### Calculated values of band gap on the k-point mesh and maximum atomic spin moment across crystals of space group Imma that contain fluorine

For 20 crystals of space group Imma that contain fluorine, we calculated the band gap on the k-point mesh and maximum atomic spin moment with r2SCAN, using VASP, and the results are collected in the table below. All structures had previously been relaxed with PBE+U, a different method from the one used for the properties. Gaps under 0.1 eV are given as zero.

```
crystal,gap on the k-point mesh (eV),max. spin moment of an atom (μB)
RbScMnF6,3.1,4.6
MnCrAg2F7,0.7,4.6
KMnPdF5,0.8,4.5
MnNiCu2F7,0.0,4.4
Na2CdFeF7,2.5,4.3
FeNiAu2F7,0.5,4.2
MnCoAg2F7,0.2,3.8
KVFeF6,0.1,3.8
Na2MnZnF7,0.6,3.8
MnTl2NiF7,0.8,3.7
CsAlFeF6,1.4,3.7
RbMnAgF6,0.0,3.3
KCoNiF6,0.2,3.2
CrNiAg2F7,1.4,2.9
InCoAg2F7,0.4,2.8
RbInCoF6,1.6,2.8
ZnNiAg2F7,0.2,1.8
CsInNiF6,2.7,1.8
CsNi2F5,0.6,1.8
LiNiCuF4,0.3,1.8
```

Sorting the crystals by maximum atomic spin moment brings no visible order to their band gap on the k-point mesh.